Calculated surface energy and mean nearest-neighbour distance of films that contain tungsten

The following table reports calculated surface energy and mean nearest-neighbour distance for 11 films that contain tungsten, obtained with SevenNet-0 in SevenNet.

| crystal | crystal structure | film | surface energy (J/m²) | mean nearest-neighbour distance (Å) |
|---|---|---|---|---|
| HfWTe8(100) | P422 | 13.2 Å | −0.02 | 2.854 |
| WGe2(001) | I4/mmm | 16.4 Å | 0.10 | 2.658 |
| AlWN2(11-20) | P3m1 | 8.9 Å | 0.97 | 1.914 |
| NiWO4(001) | P2/c | 5.0 Å | 1.00 | 1.835 |
| WMoSi4(100) | C2/m | 15.6 Å | 1.16 | 2.581 |
| TaW2MoN4(11-20) | P3m1 | 5.8 Å | 1.38 | 2.060 |
| Ta2WSi6(001) | C222 | 19.6 Å | 1.57 | 2.556 |
| W2MoSi6(001) | Immm | 14.5 Å | 1.92 | 2.581 |
| TaNbW2Mo2(010) | Amm2 | 6.8 Å | 2.87 | 2.710 |
| NbW(100) | Cmmm | 6.4 Å | 3.42 | 2.692 |
| TaWMo(100) | I4mm | 4.8 Å | 3.49 | 2.643 |

Among the crystals considered, HfWTe8(100) has the largest mean nearest-neighbour distance (2.854 Å), whereas NiWO4(001) has the smallest mean nearest-neighbour distance (1.835 Å). Within this set, the mean nearest-neighbour distance and the surface energy show no clear relation to each other. A comparison of WGe2(001) and TaWMo(100) reveals a clear difference in surface energy (0.10 J/m² and 3.49 J/m²) despite nearly equal values of the mean nearest-neighbour distance (2.658 Å and 2.643 Å).